Results for crystals that contain silicon: volume per atom and formation energy

Using VASP with PBE, we computed volume per atom and formation energy for 9 crystals that contain silicon. The values follow.

| crystal | structure | volume per atom (Å³) | formation energy (eV/atom) |
|---|---|---|---|
| Sc2V3Si3 | Amm2 | 15.3 | -0.614 |
| Co3PdSiGe | Pmma | 12.4 | -0.239 |
| LuNi3Si7 | R-3c | 13.8 | -0.388 |
| ZrSi2O6 | C2 | 16.4 | -2.953 |
| NdNi9Si2 | I4_1/amd | 12.4 | -0.465 |
| GaSi | I-4m2 | 17.2 | 0.270 |
| BaAl2Si2 | Pnma | 23.5 | -0.318 |
| NbWSi3Ge | Cm | 14.7 | -0.322 |
| TiNi2PtSi4 | Pm | 14.0 | -0.427 |

Here the formation energy and the volume per atom are not clearly related. GaSi shows the highest formation energy here (0.270 eV/atom), while ZrSi2O6 shows the lowest (-2.953 eV/atom). With almost equal formation energies of -0.318 eV/atom and -0.322 eV/atom, BaAl2Si2 and NbWSi3Ge still differ clearly in volume per atom: 23.5 Å³ against 14.7 Å³. Since PBE tends to give slightly larger volumes than measured, the densities are likely slightly too low. Whether every one of these crystals can be made is not shown by such calculations. Some exist only on paper.